How crystals of space group R3m that contain strontium compare: density, bulk modulus, elastic constant C33 and elastic constant C44

Below are calculated density, bulk modulus, elastic constant C33 and elastic constant C44 for 7 crystals of space group R3m that contain strontium. The calculations used SevenNet-0 and ran in SevenNet.

```
crystal,density (g/cm³),bulk modulus (GPa),C33 (GPa),C44 (GPa)
SrEuNF,6.13,60,97.06,27.0
SrCaNF,3.77,59,93.39,19.0
SrZrNi2Sb2,6.41,64,76.77,24.2
Sr2ClF3,3.59,42,52.75,16.0
Ba3Na2Sr3,2.79,19,31.03,5.6
Rb2Ba3Sr3,2.76,17,29.98,5.4
K2Ba3Sr3,2.61,16,29.03,4.7
```

Sort the crystals by bulk modulus or by density. Both ways give exactly the same order. SrZrNi2Sb2 has the highest density in the table, at 6.41 g/cm³. K2Ba3Sr3 has the lowest, at 2.61 g/cm³.